**Sheets that contain tungsten and their calculated electron affinity, band gap and ionisation energy**

The electron affinity, band gap and ionisation energy of the 8 sheets that contain tungsten in the following table are calculated values, obtained with PBE0@PBE as implemented in GPAW 26.7.0. Before these calculations, all structures were relaxed with rev-vdW-DF2.

```
crystal	form	electron affinity (eV)	band gap (eV)	ionisation energy (eV)
WO2	turned 180°, O over O	4.23	2.74	6.97
WMoS4	2 layers	3.49	2.53	6.02
WS2	3 layers	3.40	2.41	5.81
WMoTe2Se2	single layer	3.00	2.40	5.39
WMoTe4	single layer	3.00	2.26	5.26
WSe2	4 layers	3.24	2.19	5.44
W2SeS3	4 layers	3.19	2.19	5.37
WTe2	2 layers	3.09	2.07	5.16
```

In general, a larger band gap goes along with a higher ionisation energy in this set. WMoTe4 and WSe2 go against this: WMoTe4 has the larger band gap of the two (2.26 eV against 2.19 eV), yet its ionisation energy is lower (5.26 eV against 5.44 eV).